Crystals that contain hafnium: volume per atom and formation energy

The following volume per atom and formation energy values were obtained from SevenNet calculations with SevenNet-l3i5. The set comprised 7 crystals that contain hafnium. The mean atomic mass was not a result of the calculations. It followed from the chemical formula.

```
crystal    structure  volume per atom (Å³)  mean atomic mass (u)  formation energy (eV/atom)
HfTi3Si8        C222                 14.64                  45.6                     -0.5692
ZrHfO4      P2_12_12                 12.70                  55.6                     -3.4259
SrCaHf2O6      I-42m                 13.51                  58.1                     -3.3697
ZrHf3O8         Pmm2                 11.38                  62.9                     -3.4504
HfGeS4        I4_1/a                 19.74                  63.2                     -0.7598
HfO2        fluorite                 10.90                  70.2                     -3.4705
Hf5Nb3C8      P4/mmm                 12.14                  79.2                     -0.8283
```

The upper end of the volume per atom range was 19.74 Å³, for HfGeS4. The lower end was 10.90 Å³, for HfO2. Crystals with a higher formation energy generally had a larger volume per atom as well. HfTi3Si8 and HfGeS4 went against this trend. HfTi3Si8 had the higher formation energy of the two (-0.5692 eV/atom against -0.7598 eV/atom), yet its volume per atom was smaller: 14.64 Å³ against 19.74 Å³. Averaged over the 4 crystals that contain oxygen, the volume per atom was 12.12 Å³. For the rest it was 15.51 Å³.